Below are 8 crystals of three elements. For each, the table gives density, net spin moment per atom and density of states near the Fermi level as calculated with PBE in VASP 6.6.1.

```
crystal    structure  density (g/cm³)  net moment per atom (μB)  DOS within 0.2 eV of the Fermi level (states/eV per atom)
Fe2Ni3Pt2     I4/mmm           12.634                      1.15                                                       1.24
TiIn3O6           R3            6.327                      0.05                                                       0.32
LaFe3Sn2      P6/mmm            7.720                      1.01                                                       0.99
VSi4C5           R3m            3.456                      0.06                                                       0.21
Li2VSe2        P-4m2            3.447                      0.60                                                       0.42
CaMnSb2       I4/mmm            5.571                      0.87                                                       0.63
Fe5CoNi4        C2/m            8.419                      1.70                                                       0.78
Fe2Ni5Cu3     P4/mmm            8.593                      0.78                                                       1.02
```

Net spin moment per atom ranges from 0.05 μB for TiIn3O6 to 1.70 μB for Fe5CoNi4. A higher density of states near the Fermi level mostly goes with a larger net spin moment per atom in this table. An example that breaks the trend is Fe2Ni5Cu3, whose density of states near the Fermi level of 1.02 states/eV per atom is higher than the 0.78 states/eV per atom of Fe5CoNi4, but whose net spin moment per atom of 0.78 μB is smaller than the 1.70 μB of Fe5CoNi4. Mean net spin moment per atom: 1.16 μB for the 4 crystals that contain iron, 0.40 μB for the rest.